Barium-doped crystals: calculated maximum gap near the Fermi level and substitution energy

I ran PBEsol calculations in VASP 6.6.1 for 11 barium-doped crystals, and the table gives the maximum gap near the Fermi level and substitution energy that came out of them.

| crystal | crystal structure | defect | max. gap near the Fermi level (eV) | substitution energy (eV) |
|---|---|---|---|---|
| K3LiGe4 | Pnma | Ba-doped, cell of 32 atoms | 1.06 | -0.232 |
| Sr2PH | P3m1 | Ba-doped, cell of 36 atoms | 1.50 | -0.031 |
| SrTiO3 | cubic perovskite | Ba-doped, cell of 40 atoms | 1.80 | 0.168 |
| ZrTi2Pb3O9 | Pm | Ba-doped, cell of 30 atoms | 2.11 | -4.155 |
| CsRbH2 | P4/mmm | Ba-doped, cell of 32 atoms | 2.14 | 0.577 |
| SrB4S7 | Pmn2_1 | Ba-doped, cell of 48 atoms | 2.62 | -0.314 |
| K2ZrO3 | Pnma | Ba-doped, cell of 24 atoms | 3.52 | 0.158 |
| ZrO2 | P4_2/nmc | Ba-doped, cell of 48 atoms | 3.73 | 6.294 |
| CsCl | rock salt | Ba-doped, cell of 32 atoms | 4.66 | 0.663 |
| K2NaCl3 | P-3m1 | Ba-doped, cell of 24 atoms | 4.67 | 0.963 |
| KBe2BO3F2 | R32 | Ba-doped, cell of 36 atoms | 5.75 | 0.836 |

- A higher substitution energy usually goes with a larger maximum gap near the Fermi level here.
- Compare Ba-doped SrTiO3 with Ba-doped SrB4S7. Although Ba-doped SrTiO3 has the higher substitution energy, 0.168 eV against -0.314 eV, its maximum gap near the Fermi level of 1.80 eV is smaller than that of Ba-doped SrB4S7, 2.62 eV.
- The tendency is likewise broken by Ba-doped K3LiGe4 and Ba-doped ZrTi2Pb3O9: the substitution energy is higher for Ba-doped K3LiGe4 (-0.232 eV) than for Ba-doped ZrTi2Pb3O9 (-4.155 eV), but the maximum gap near the Fermi level is smaller for Ba-doped K3LiGe4 (1.06 eV) than for Ba-doped ZrTi2Pb3O9 (2.11 eV).
- I find the highest substitution energy for Ba-doped ZrO2, 6.294 eV, and the lowest for Ba-doped ZrTi2Pb3O9, -4.155 eV.

Each defect is neutral, and its energy is taken relative to the pure elements with which atoms are exchanged.